### Formation energy, volume per atom and density for a set of crystals that contain sulfur

The following table gives calculated values for 9 crystals that contain sulfur: the formation energy, volume per atom and density, obtained with PET-OMAD-S in UPET 0.3.1. Unlike the other columns, the mean atomic mass comes from the formula alone and was not calculated.

| crystal | formation energy (eV/atom) | mean atomic mass (u) | volume per atom (Å³) | density (g/cm³) |
|---|---|---|---|---|
| Sn3Te2S (I4/mmm) | -0.3060 | 107.23 | 28.57 | 6.233 |
| MgSnPb4S6 (P2/m) | -0.6652 | 97.01 | 23.99 | 6.714 |
| Ge8Te7S (Pmmm) | -0.0970 | 94.14 | 24.89 | 6.280 |
| Cd4SeS3 (P-43m) | -0.6121 | 78.10 | 25.55 | 5.077 |
| ZnCuAgSnS4 (I-4) | -0.4334 | 60.47 | 20.77 | 4.834 |
| Sr6CSN2 (P4/mmm) | -0.3936 | 59.78 | 24.30 | 4.085 |
| ZrMoS4 (Cmmm) | -0.9409 | 52.57 | 20.19 | 4.324 |
| BaMg3S4 (Pm-3m) | -1.3089 | 42.31 | 22.39 | 3.138 |
| NaSrLiGeS4 (I-4) | -1.2321 | 39.80 | 21.67 | 3.050 |

There is a general trend in the table. When the mean atomic mass is higher, the volume per atom is in most cases larger as well. The trend does not hold for MgSnPb4S6 and Cd4SeS3. Although MgSnPb4S6 has the higher mean atomic mass, 97.01 u compared with 78.10 u, its volume per atom of 23.99 Å³ is smaller than that of Cd4SeS3, 25.55 Å³. With 28.57 Å³, the volume per atom of Sn3Te2S is the largest in the table. The volume per atom of ZrMoS4, 20.19 Å³, is the smallest.